This table covers 8 crystals of space group P1 that contain selenium. Its columns show the lattice parameter b, mean nearest-neighbour distance and lattice parameter c. Each value is the result of a calculation with rev-vdW-DF2, done in CP2K 2026.2.

```
crystal        b (Å)  mean nearest-neighbour distance (Å)   c (Å)
In4TeSeS4       6.92                                 2.62  7.2052
Nb3Se2S4        5.85                                 2.52  6.4886
LiZnPTe3Se      6.68                                 2.46  6.6968
ZnCu2SnTeSe2S   5.81                                 2.41  7.0888
ZnCu2SnSe3S     5.70                                 2.39  6.9671
LiZnPTeSe3      6.24                                 2.37  6.4807
ZnCu2SnSe2S2    5.62                                 2.37  6.8667
ZnCu2SnSeS3     5.54                                 2.35  6.7825
```

- In most cases, the crystal with the larger mean nearest-neighbour distance also has the larger lattice parameter b.
- ZnCu2SnTeSe2S and LiZnPTeSe3 go against the trend. The mean nearest-neighbour distance is 2.41 Å for ZnCu2SnTeSe2S and 2.37 Å for LiZnPTeSe3. But the lattice parameter b is 5.81 Å for ZnCu2SnTeSe2S and 6.24 Å for LiZnPTeSe3, so it is smaller for ZnCu2SnTeSe2S.
- On average, the lattice parameter b is 5.67 Å for the 4 crystals that contain copper, and 6.42 Å for the others.